# Table of maximum shift of a host atom and defect formation energy for nitrogen vacancies in crystals that contain nitrogen

In this experiment the maximum shift of a host atom and defect formation energy of 10 nitrogen vacancies in crystals that contain nitrogen were computed with PET-OMat-S+D3(BJ), and UPET 0.3.1 was used for all runs. The table collects the results.

```
crystal	crystal structure	defect	max. shift of a host atom (Å)	defect formation energy (eV)
ZnAl6SiN8	Pm	N vacancy (site 5 of 6), cell of 31 atoms	0.060	5.227
Sc3InN4	Pm-3m	N vacancy (next to 6 Sc), cell of 31 atoms	0.065	4.290
LaY3N4	Cmmm	N vacancy (next to 1 La and 5 Y), cell of 31 atoms	0.118	3.299
Si3Ge3N8	R3	N vacancy (next to 3 Si), cell of 27 atoms	0.123	4.826
Si2GeN4	Imma	N vacancy (next to 1 Ge and 3 Si), cell of 27 atoms	0.126	3.831
V3Ga3N8	Pm	N vacancy (site 5 of 8), cell of 27 atoms	0.171	1.893
Ga2PN	P3m1	N vacancy (site 1 of 3), cell of 35 atoms	0.222	2.641
InAlN2	P3m1	N vacancy (next to 3 Al and 1 In), cell of 35 atoms	0.365	3.340
Al2InN3	Cm	N vacancy (site 1 of 6), cell of 35 atoms	0.498	2.299
MgTiAlInN4	P3m1	N vacancy (next to 1 Al, 1 In and 3 Mg), cell of 31 atoms	0.504	1.961
```

The defect formation energy and the maximum shift of a host atom move mostly in opposite directions: a higher defect formation energy usually goes with a smaller maximum shift of a host atom. The N vacancy in Si2GeN4 and the N vacancy in LaY3N4 go against this tendency: the N vacancy in Si2GeN4 has the higher defect formation energy (3.831 eV against 3.299 eV), yet its maximum shift of a host atom is larger, 0.126 Å against 0.118 Å. Averaged over the 3 crystals that contain silicon, the defect formation energy is 4.628 eV, and over the remaining ones it is 2.818 eV.

In these calculations the defects carry no charge. The energies assume that atoms are exchanged with the pure elements.